Surface energy, mean nearest-neighbour distance and electron affinity for a set of films that contain aluminium

Below are calculated values of surface energy, mean nearest-neighbour distance and electron affinity for 16 films that contain aluminium. The calculations used PBEsol in VASP 6.6.1.

```
crystal             crystal structure    film  surface energy (J/m²)  mean nearest-neighbour distance (Å)  electron affinity (eV)
AlGa2N3(100)                   Cmc2_1   9.5 Å                    1.9                               1.8769                    3.74
AlN(110)                  zinc blende  15.5 Å                    2.4                               1.8664                    2.96
ScAl2GaO6(10-10)                P-3m1   8.2 Å                    1.2                               1.8610                    3.82
Al4GaAs5(100)                    Imm2   4.0 Å                    0.7                               2.3973                    3.75
Al2Ga3As5(100)                  I-4m2   8.0 Å                    0.7                               2.4368                    4.18
Al2Ga3SbAs4(11-20)                R3m   6.1 Å                    0.7                               2.4712                    4.94
AlGa4As3P2(11-20)                 R3m   3.9 Å                    0.6                               2.3386                    3.77
Al2AsP(11-20)                    P3m1  11.8 Å                    0.8                               2.3689                    3.98
Al3InN4(11-20)                   P3m1   4.8 Å                    2.0                               1.8660                    4.16
Sc2AlGaN4(11-20)                 P3m1   8.3 Å                    1.5                               1.9359                    2.32
AlGa4N5(100)                      I-4   7.1 Å                    3.5                               1.8667                    5.69
AlAs(11-20)                  wurtzite   6.0 Å                    0.8                               2.4354                    4.54
AlGa2Sb3(010)                    Imm2  19.5 Å                    0.5                               2.6436                    4.15
AlInCu2O4(010)                   C2/m   6.1 Å                    0.9                               1.8580                    4.32
AlBN2(11-20)                     P3m1   4.3 Å                    1.6                               1.5747                    3.14
GaAlAs2(100)                   Pmn2_1   6.0 Å                    0.8                               2.4464                    4.99
```

AlGa4N5(100) has the highest surface energy in the table, at 3.5 J/m². AlGa2Sb3(010) has the lowest, at 0.5 J/m². Where the surface energy is higher, the mean nearest-neighbour distance is mostly smaller. Compare GaAlAs2(100) with AlGa4As3P2(11-20). The surface energy of GaAlAs2(100) is higher, at 0.8 J/m² versus 0.6 J/m². Its mean nearest-neighbour distance, at 2.4464 Å versus 2.3386 Å, is larger all the same. AlGa2N3(100) too goes against the tendency when set beside AlInCu2O4(010). It has the higher surface energy of the two, 1.9 J/m² compared with 0.9 J/m² for AlInCu2O4(010). Its mean nearest-neighbour distance, 1.8769 Å, is larger than the 1.8580 Å found for AlInCu2O4(010). Averaged over the 6 crystals that contain nitrogen, the surface energy is 2.1 J/m². Averaged over all others, it is 0.8 J/m².